### Calculated values of volume per atom and band gap for crystals that contain oxygen

Calculations with PBEsol in VASP supply the volume per atom and band gap of 10 crystals that contain oxygen, and the table collects the results. Mean atomic mass is included for comparison, but it comes from the formula and not from the calculations.

```
crystal,volume per atom (Å³),mean atomic mass (u),band gap (eV)
CoHO2 (Pnnm),6.7,22.98,0.53
Co2GeO4 (spinel),10.0,36.36,0.00
Ti3GeO8 (C2/m),10.1,28.69,1.38
VZnCrO4 (Imma),10.2,33.19,0.00
Zr2SiSnO8 (Pmmm),11.5,38.10,1.62
TaBiO4 (P-4m2),12.2,75.65,1.20
HfWO5 (Pmma),12.5,63.19,0.16
WMoO5 (Pmmm),13.1,51.40,0.00
Sr2CrAuO4 (P4/mmm),14.2,61.03,0.00
Mg4Sb2O (I4/mmm),19.1,50.96,0.16
```

The volume per atom does not appear to follow the band gap in any clear way for these crystals.